# Crystals that contain cadmium: band gap, volume per atom and effective electron mass

Here we compare band gap, volume per atom and effective electron mass for 11 crystals that contain cadmium. The values come from calculations with r2SCAN, run in VASP 6.6.1. The calculations do not give the mean atomic mass. It follows directly from the formula.

| crystal | band gap (eV) | volume per atom (Å³) | electron mass (mₑ) | mean atomic mass (u) |
|---|---|---|---|---|
| RbCdBr3 (P6_3mc) | 3.426 | 33.9 | 0.3 | 87.52 |
| Mg3CdTeS3 (P3m1) | 1.479 | 25.8 | 0.2 | 51.14 |
| ZnCdSn4O10 (Amm2) | 1.307 | 13.7 | 0.2 | 50.79 |
| Mg3ZnCd2Se3S3 (Cm) | 2.260 | 24.6 | 0.2 | 58.02 |
| Mg2Cd3Hg3S8 (P222) | 1.320 | 24.9 | 0.2 | 77.76 |
| MgCd2Te2S (Imm2) | 1.515 | 30.8 | 0.2 | 89.40 |
| Mg2BeCd2HgTe6 (Pm) | 1.543 | 32.4 | 0.1 | 104.05 |
| Zn2CdO3 (Cmc2_1) | 0.662 | 13.2 | 0.1 | 48.53 |
| Cd4TeS3 (P-43m) | 1.121 | 27.7 | 0.1 | 84.18 |
| MgCd2HgSe4 (Cm) | 1.009 | 28.4 | 0.1 | 95.70 |
| SrCaCd4As4 (C2/m) | 0.684 | 25.1 | 0.1 | 87.70 |

In most cases, the mean atomic mass is higher when the volume per atom is larger. This is a tendency, not a law. Not every crystal fits. RbCdBr3 has a larger volume per atom than MgCd2HgSe4 (33.9 Å³ against 28.4 Å³), but a lower mean atomic mass (87.52 u against 95.70 u). This is not the only exception. Mg3CdTeS3 has a larger volume per atom than Mg2Cd3Hg3S8, at 25.8 Å³ against 24.9 Å³. But the mean atomic mass of Mg3CdTeS3 is lower than that of Mg2Cd3Hg3S8: 51.14 u compared with 77.76 u. Of the crystals listed, 3 contain zinc. On average their volume per atom is 17.2 Å³, against 28.6 Å³ for the rest.